This table holds distance to the site's neighbours and maximum gap near the Fermi level of 10 point defects in crystals that contain carbon, each computed with r2SCAN using the unnamed plane-wave code.

```
crystal	crystal structure	defect	mean distance to neighbours (Å)	max. gap near the Fermi level (eV)
Y2C3N6	C2/m	8.33% As	1.7910	2.38
Si7GeC8	R3m	12.5% N	1.9174	1.10
C	–	3.12% Li, sheet	2.0685	0.44
KCSN	Pbcm	P-doped, cell of 32 atoms	1.5882	3.07
NiCN2	Cmcm	O-doped, cell of 32 atoms	1.2076	1.54
Ge2SnC3	Cc	P-doped, cell of 36 atoms	2.3358	1.49
Mg2C	antifluorite	2.5% Se	2.3681	0.92
SnC	P6_3mc	25% V, +0.8% biaxial strain in the (0001) plane	2.0671	0.49
CN	Pnnm	As-doped, cell of 32 atoms	1.8104	1.32
CuBC4N4	P-43m	As-doped, cell of 40 atoms	1.6412	2.75
```

The distance to the site's neighbours ranges from 1.2076 Å for O-doped NiCN2 to 2.3681 Å for Mg2C with 2.5% Se. As a rule, though not without exceptions, a crystal with a larger distance to the site's neighbours has a smaller maximum gap near the Fermi level. Not every pair follows this. For P-doped Ge2SnC3 the distance to the site's neighbours is 2.3358 Å, for Si7GeC8 with 12.5% N it is 1.9174 Å, yet the maximum gap near the Fermi level of P-doped Ge2SnC3, at 1.49 eV, is larger than the 1.10 eV of Si7GeC8 with 12.5% N. A further exception: Mg2C with 2.5% Se has the larger distance to the site's neighbours (2.3681 Å against 2.0685 Å), yet its maximum gap near the Fermi level is larger than that of C with 3.12% Li (0.92 eV against 0.44 eV). With almost equal distance to the site's neighbours, 1.7910 Å for Y2C3N6 with 8.33% As and 1.8104 Å for As-doped CN, the two still differ clearly in maximum gap near the Fermi level, at 2.38 eV and 1.32 eV. Averaged over the 5 crystals that contain nitrogen, the distance to the site's neighbours is 1.6077 Å, against 2.1514 Å for the remaining ones.